This exercise uses calculated data for 9 crystals that contain phosphorus. The table gives Young's modulus, elastic constant C13 and transverse speed of sound, obtained with MACE-MPA-0 in MACE.

\begin{tabular}{lrrrr}
\hline
crystal & structure & Young's modulus (GPa) & C13 (GPa) & transverse speed of sound (km/s) \\
\hline
Zn2InPN4 & I-4 & 189.6 & 113.87 & 3.58 \\
Li2MnCoP2 & P-4m2 & 109.2 & 45.79 & 3.35 \\
BeGeAsP & R3m & 103.1 & 53.78 & 3.10 \\
Ga3SbP2 & P3m1 & 82.8 & 40.79 & 2.64 \\
In5As4P & I-4m2 & 58.5 & 47.29 & 2.07 \\
In8Sb3As3P2 & P3m1 & 51.8 & 29.33 & 1.94 \\
RbScPBr & R3m & 42.9 & 25.57 & 2.15 \\
MgIn2SbP & P6\_3mc & 39.4 & 37.02 & 1.70 \\
CsMg4As2P & P4/mmm & 34.2 & 5.39 & 2.10 \\
\hline
\end{tabular}

- Compare any two crystals in the table. In most cases, the one with the higher elastic constant C13 also has the higher Young's modulus.
- An exception to the trend: BeGeAsP has a higher elastic constant C13 than Li2MnCoP2 (53.78 GPa against 45.79 GPa), but a lower Young's modulus (103.1 GPa against 109.2 GPa).
- For Zn2InPN4 the elastic constant C13 is 113.87 GPa, the highest value in the table. For CsMg4As2P it is 5.39 GPa, the lowest value.